Using MACE 0.3.16 at the MACE-MPA-0+D3(BJ) level, we have calculated the mean nearest-neighbour distance and energy above the bulk of 8 sheets that contain tellurium, and the table below sets them side by side.

| crystal | form | mean nearest-neighbour distance (Å) | energy above the bulk (J/m²) |
|---|---|---|---|
| TeI | single layer | 2.907 | 0.3 |
| Bi2Sb2TeSe3S2 | single layer | 2.814 | 0.4 |
| WMoTeS3 | single layer | 2.454 | 0.5 |
| Al2TeSe | 4 layers | 2.537 | 0.3 |
| GaGeTe | single layer | 2.513 | 0.2 |
| Sc2Te3 | 2 layers | 2.867 | 0.4 |
| W2TeSe3 | single layer | 2.564 | 0.5 |
| MnBi2Te2Se2 | single layer | 2.859 | 0.5 |

The mean nearest-neighbour distance is largest for TeI, where it reaches 2.907 Å, and smallest for WMoTeS3, where it comes to 2.454 Å. Setting the energy above the bulk beside the mean nearest-neighbour distance, we see no recognizable trend in the values of this table.